## Films that contain oxygen and their ionisation energy and minimum direct gap

The table lists ionisation energy and minimum direct gap for 12 films that contain oxygen. All values were calculated with PW91 in SIESTA 5.4.2. Geometries come from a prior relaxation with PBEsol.

```
crystal          crystal structure                    film  ionisation energy (eV)  minimum direct gap (eV)
NaClO4(001)                   Cmcm                  14.2 Å                   7.364                    6.088
Sr2ZrHfO6(100)                I4/m                   8.6 Å                   5.577                    3.854
LaTaSi2O8(100)               I-4m2                  10.3 Å                   6.909                    3.062
TiO2(001)                     C2/m                  18.8 Å                   6.783                    2.793
ScAlSi2O7(001)                   –  9 Å, Sc at the surface                   3.101                    2.719
Ba2LaTaO6(010)                C2/m                   6.1 Å                   4.319                    2.667
HfSO(001)                    P2_13                   8.5 Å                   5.085                    2.508
SiGeO4(001)                 P2_1/c                   9.4 Å                   7.112                    2.394
Ga2O3(100)                    C2/m                  17.9 Å                   7.053                    2.192
ScZnInO4(11-20)                R3m                   5.1 Å                   5.294                    1.831
TiSiN2O(010)                    Cc                  11.6 Å                   5.040                    1.811
V2O5(010)                     Pmmn                  17.5 Å                   6.424                    1.520
```

Ionisation energy does not follow minimum direct gap in any clear way here. Minimum direct gap ranges from 1.520 eV for V2O5(010) up to 6.088 eV for NaClO4(001).